Computed values of volume per atom and lattice parameter c: crystals of space group Pc that contain antimony

Values of volume per atom and lattice parameter c are given for 6 crystals of space group Pc that contain antimony. All were calculated with PET-OMAD-S in UPET.

| crystal | volume per atom (Å³) | c (Å) |
|---|---|---|
| AlGaSbAs | 25.652 | 7.214 |
| Al3Ga3Sb2As4 | 24.758 | 7.128 |
| Hg2BiSbAs2 | 26.741 | 6.781 |
| Al3Ga3Sb2As2P2 | 23.779 | 7.024 |
| TaNbSb2 | 20.728 | 6.628 |
| AlGaIn2Sb2As2 | 28.464 | 7.486 |

The table shows a tendency for the lattice parameter c to be larger in crystals whose volume per atom is larger. The tendency does not hold in every case. Compare Hg2BiSbAs2 and Al3Ga3Sb2As4: the former has the larger volume per atom (26.741 Å³ against 24.758 Å³), but its lattice parameter c is smaller (6.781 Å against 7.128 Å). Across the table, the lattice parameter c ranges from 6.628 Å for TaNbSb2 to 7.486 Å for AlGaIn2Sb2As2.

Some of these crystals exist only on paper, and calculations of this kind do not show which of them can be made.